Computed change in volume per atom and gap between filled and empty levels of indium-doped crystals that contain phosphorus

Here we look at 8 indium-doped crystals that contain phosphorus. For each one the table gives change in volume per atom and gap between filled and empty levels, calculated with PBE using VASP 6.6.1.

| crystal | crystal structure | defect | change in volume (%) | gap between filled and empty levels (eV) |
|---|---|---|---|---|
| LiHgP | R3m | In-doped, +3% biaxial strain in the (111) plane, cell of 24 atoms | 0.522 | 0.000 |
| Zn2HgSn3P6 | P-4m2 | In-doped, cell of 24 atoms | -0.144 | 0.000 |
| Mg2CdAsP | P3m1 | In-doped, cell of 30 atoms | 1.124 | 0.000 |
| Ga4As3P | P3m1 | In-doped, cell of 32 atoms | 1.514 | 0.279 |
| Ga2BP3 | Pm | In-doped, cell of 24 atoms | 2.442 | 0.644 |
| GaP | zinc blende | In-doped, cell of 32 atoms | 1.564 | 1.458 |
| GaAlP2 | P3m1 | In-doped, cell of 36 atoms | 1.319 | 1.510 |
| Al2GaP3 | Cm | In-doped, cell of 24 atoms | 1.977 | 1.601 |

Of the crystals in the table, 5 contain gallium. These have a mean gap between filled and empty levels of 1.098 eV. The other crystals have a mean of 0.000 eV. Most crystals with a larger change in volume per atom also have a larger gap between filled and empty levels. This is a tendency, not a strict rule. Not every pair fits. Compare In-doped Ga2BP3 (change in volume per atom 2.442 %, gap between filled and empty levels 0.644 eV) with In-doped GaAlP2 (change in volume per atom 1.319 %, gap between filled and empty levels 1.510 eV). The change in volume per atom is larger for In-doped Ga2BP3, and yet the gap between filled and empty levels is smaller.